The table collects calculated maximum zone-centre phonon frequency without LO shift, bulk modulus and refractive index for 11 crystals that contain oxygen. The method was PBE, and the program VASP.

```
crystal           structure  max. phonon at Γ, no LO shift (cm⁻¹)  bulk modulus (GPa)  long-wavelength refractive index
SnSiO3     cubic perovskite                                552.09                 203                             2.617
SnPbO3     cubic perovskite                                635.98                 146                             2.501
LaYGa2O6              P-3m1                                699.25                 146                             2.089
ZrGeO4               P2_1/c                                750.67                 195                             2.247
ZrGeO4               P4/nbm                                750.76                 215                             2.262
Zr3GeO8                Cmmm                                755.64                 195                             2.249
Sr2HfTiO6             Fm-3m                                824.33                 166                             2.274
Si2P2O               Cmc2_1                                865.80                  38                             2.716
SnSiO4                F-43m                               1061.12                 104                             1.499
SiGeO4                F-43m                               1122.50                 127                             1.476
CsAsH2O4               P2_1                               2677.90                  17                             1.573
```

Looking down the column for maximum zone-centre phonon frequency without LO shift, we find the highest value for CsAsH2O4 (2677.90 cm⁻¹) and the lowest for SnSiO3 (552.09 cm⁻¹). By and large, the bulk modulus falls as the maximum zone-centre phonon frequency without LO shift rises in this table, so that a higher maximum zone-centre phonon frequency without LO shift usually means a lower bulk modulus. An exception is ZrGeO4 (P4/nbm): its maximum zone-centre phonon frequency without LO shift is higher than that of SnPbO3 (750.76 cm⁻¹ against 635.98 cm⁻¹), yet its bulk modulus is higher (215 GPa against 146 GPa).